# Calculated minimum direct gap and effective electron mass for crystals of three elements

In this exercise we look at 9 crystals of three elements. For each one, the minimum direct gap and effective electron mass were calculated with PBEsol, using the unnamed plane-wave code.

| crystal | minimum direct gap (eV) | electron mass (mₑ) |
|---|---|---|
| CsSrF3 (cubic perovskite) | 6.30 | 0.46 |
| YAl3O6 (R3) | 5.00 | 0.43 |
| SiGeO4 (F-43m) | 4.25 | 0.49 |
| AlInO3 (P6_3/mmc) | 2.61 | 0.27 |
| Li7BiO6 (R3) | 2.31 | 0.72 |
| Ca4GeN4 (P2_1/c) | 1.47 | 0.35 |
| Al4AsP3 (Amm2) | 1.32 | 0.30 |
| Ge2TeS (Cm) | 0.43 | 0.16 |
| Ge2Bi2Te5 (Cm) | 0.33 | 0.16 |

Now compare effective electron mass with minimum direct gap. On the whole, the crystals with a larger effective electron mass are also the ones whose minimum direct gap is larger. An exception appears with Li7BiO6 and YAl3O6. Although Li7BiO6 has the larger effective electron mass (0.72 mₑ against 0.43 mₑ), its minimum direct gap of 2.31 eV is smaller than the 5.00 eV of YAl3O6. The 4 crystals that contain germanium have a mean minimum direct gap of 1.62 eV. For the others, the mean is 3.51 eV. If we sort by minimum direct gap, CsSrF3 comes out on top with 6.30 eV and Ge2Bi2Te5 ends up last with 0.33 eV.